For 11 crystals of space group R-3m, the shear modulus and elastic constant C13 listed in the table are results of calculations carried out with UPET at the PET-OMAD-S level.

```
crystal     shear modulus (GPa)  C13 (GPa)
KN3                           4         15
Zr2Ti4NbN7                  144        197
Sn2TeS                       24         44
Ti4VC5                      159        173
ZrTiN2                      135        181
MgHfAs2                      41         55
BaTiF6                       24         27
Zr5Al2C3                     84         67
Y6ScGaN8                     90         89
Cs4HgP2                       6          8
LiGaTe2                      20         21
```

- The data suggest that the elastic constant C13 is generally higher in crystals whose shear modulus is higher.
- A counterexample is provided by Ti4VC5, whose shear modulus is higher than that of Zr2Ti4NbN7 (159 GPa against 144 GPa) while its elastic constant C13 is lower (173 GPa against 197 GPa).
- Of the crystals in the table, Zr2Ti4NbN7 has the highest elastic constant C13, at 197 GPa, while Cs4HgP2 has the lowest, at 8 GPa.